The following table covers 7 films with (110) faces. Their surface energy, electron affinity, ionisation energy and band gap are not measured values but results of PBEsol calculations that I carried out with CP2K.

```
crystal,crystal structure,film,surface energy (J/m²),electron affinity (eV),ionisation energy (eV),band gap (eV)
TiO2(110),I4_1/amd,4.0 Å,1.619,4.2,6.008,1.85
InN(110),zinc blende,10.6 Å,1.458,4.8,5.234,0.42
TiSiO4(110),Imm2,4.9 Å,1.258,5.5,6.150,0.61
Y2ScInN4(110),P4mm,11.9 Å,0.973,2.7,3.588,0.91
SrC2(110),I4/mmm,8.7 Å,0.401,3.1,4.600,1.54
TiSnS4(110),Imma,5.0 Å,0.358,5.4,6.075,0.71
LiAsSe2(110),C2/m,5.4 Å,0.193,4.9,5.319,0.38
```

Of the crystals in the table, TiSiO4(110) has the highest ionisation energy (6.150 eV) and Y2ScInN4(110) the lowest (3.588 eV). A higher ionisation energy usually goes together with a larger electron affinity in this table.

Compared with InN(110), TiO2(110) has a higher ionisation energy, 6.008 eV against 5.234 eV. Its electron affinity, however, is smaller: 4.2 eV for TiO2(110) and 4.8 eV for InN(110). A similar ionisation energy need not mean a similar electron affinity. TiO2(110) and TiSnS4(110) have ionisation energies of 6.008 eV and 6.075 eV, but electron affinities of 4.2 eV and 5.4 eV. Crystals that contain titanium, of which there are 3, average 6.078 eV in ionisation energy, while the others average 4.685 eV.